## Table of band gap and electron affinity for films that contain titanium

Values of band gap and electron affinity are given for 8 films that contain titanium. They were obtained from PBEsol+U calculations run in SIESTA 5.4.2. The geometries were taken from a prior relaxation with PBEsol.

```
crystal,crystal structure,film,band gap (eV),electron affinity (eV)
HfTiO4(100),Pmn2_1,3.9 Å,4.488,3.0
MgTi2O5(001),Cmcm,15.0 Å,2.742,3.1
BaSrTiSnO6(100),I-4,11.3 Å,2.448,3.5
TiO2(001),I4_1/amd,9.6 Å,1.706,4.1
ZrTiO4(010),P2/c,15.4 Å,3.356,4.4
TiGe2O6(001),C2,5.8 Å,2.498,4.7
TiSnO4(100),Pmn2_1,9.2 Å,1.362,4.8
TiSiO4(100),Cmmm,9.4 Å,1.113,6.5
```

A larger electron affinity mostly goes with a smaller band gap in these crystals. Counter to this, ZrTiO4(010) combines a larger electron affinity than BaSrTiSnO6(100) (4.4 eV against 3.5 eV) with a larger band gap (3.356 eV against 2.448 eV). No crystal in the table exceeds TiSiO4(100) in electron affinity (6.5 eV), and none falls below HfTiO4(100) (3.0 eV).